# Table of electron affinity and band gap: films with (110) faces

For 9 films with (110) faces we have calculated the electron affinity and band gap with PBE+rVV10L, and the runs were done in VASP. The results are tabulated below. The geometries used here come from an earlier relaxation with PBE.

```
crystal      crystal structure                   film  electron affinity (eV)  band gap (eV)
GaSb(110)          zinc blende                  8.8 Å                     4.1            0.5
K2IBr(110)              P4/mmm                  8.9 Å                     2.1            3.2
SiGe(110)          zinc blende       15.8 Å, H-capped                     3.6            0.9
NaCl(110)            rock salt                 18.1 Å                     2.0            4.2
TiSnS4(110)               Imma                  7.6 Å                     5.6            0.6
KNaCl2(110)                  –  8 Å, K at the surface                     1.3            4.3
Ge2N2O(110)               Imm2                 11.8 Å                     5.2            1.7
CsI(110)             CsCl type                 13.2 Å                     1.7            3.3
BaSrO2(110)             P4/mmm                 10.9 Å                     1.3            1.8
```

Where the band gap is larger, the electron affinity is mostly smaller, though not in every case. Compare NaCl(110) and BaSrO2(110). Although NaCl(110) has the larger band gap (4.2 eV, with 1.8 eV for BaSrO2(110)), its electron affinity is larger, at 2.0 eV against 1.3 eV.